Elastic constant C13 and minimum optical phonon frequency in crystals of space group I-4m2

The table below lists the elastic constant C13 and minimum optical phonon frequency of 15 crystals of space group I-4m2, all calculated with MACE-MPA-0 in MACE 0.3.16.

\begin{tabular}{lrr}
\hline
crystal & C13 (GPa) & min. optical phonon at Γ (cm⁻¹) \\
\hline
CrMoPb2O8 & 44 & 12 \\
Mg3Hg2Se5 & 35 & 15 \\
ErTaO4 & 124 & 37 \\
AlGa2Bi3 & 37 & 46 \\
Mg6ZnS7 & 50 & 52 \\
Si2Ge3Pb & 41 & 54 \\
Si9Pb & 58 & 56 \\
AlGa2AsP2 & 64 & 83 \\
SrFePdGe2 & 58 & 87 \\
NaLiLu2O4 & 67 & 96 \\
YTi2TaO8 & 126 & 109 \\
FeCoPd2 & 143 & 130 \\
Cu2AgRu & 119 & 132 \\
FeCoNi2 & 156 & 182 \\
TiSiO4 & 160 & 231 \\
\hline
\end{tabular}

Of all the crystals in the table, TiSiO4 has the highest minimum optical phonon frequency, at 231 cm⁻¹, and CrMoPb2O8 has the lowest, at 12 cm⁻¹. As a rule of thumb, the elastic constant C13 follows the minimum optical phonon frequency here. A crystal whose minimum optical phonon frequency is higher mostly has an elastic constant C13 that is higher. The tendency does not hold everywhere. Compared with ErTaO4, SrFePdGe2 has a higher minimum optical phonon frequency (87 cm⁻¹ against 37 cm⁻¹) but a lower elastic constant C13 (58 GPa against 124 GPa).